The table lists the maximum shift of a host atom, density of states near the Fermi level and outward shift of the neighbours of 7 point defects in crystals that contain tellurium, calculated with PBEsol in GPAW.

```
crystal      crystal structure                                                    defect  max. shift of a host atom (Å)  DOS within 0.4 eV of the Fermi level (states/eV per atom)  mean outward shift of neighbours (Å)
In2GeTe4                     –                Ge-on-In antisite, sheet, cell of 28 atoms                            0.1                                                       0.33                                 -0.05
GaTe                 rock salt                              Te vacancy, cell of 31 atoms                            0.1                                                       0.40                                  0.09
Hf3Te2Se2S2                  –                        S vacancy, sheet, cell of 26 atoms                            0.4                                                       0.33                                  0.36
ZrHf2TeSe5                   –  Zr-on-Se antisite (site 4 of 5), sheet, cell of 27 atoms                            0.3                                                       0.39                                  0.11
ScTaGe2Te2                P4mm                       Te-on-Ge antisite, cell of 24 atoms                            0.2                                                       0.34                                  0.09
LiGaTe2                    R3m      Te vacancy (next to 1 Ga and 3 Li), cell of 27 atoms                            0.6                                                       0.06                                 -0.37
LiBTeS                    Pmm2                        B-on-Li antisite, cell of 32 atoms                            0.7                                                       0.22                                 -0.27
```

Maximum shift of a host atom and density of states near the Fermi level tend to run opposite ways: a larger maximum shift of a host atom mostly means a lower density of states near the Fermi level. Against this, the Zr-on-Se antisite in ZrHf2TeSe5 has a larger maximum shift of a host atom than the Ge-on-In antisite in In2GeTe4 (0.3 Å against 0.1 Å) but a higher density of states near the Fermi level (0.39 states/eV per atom against 0.33 states/eV per atom).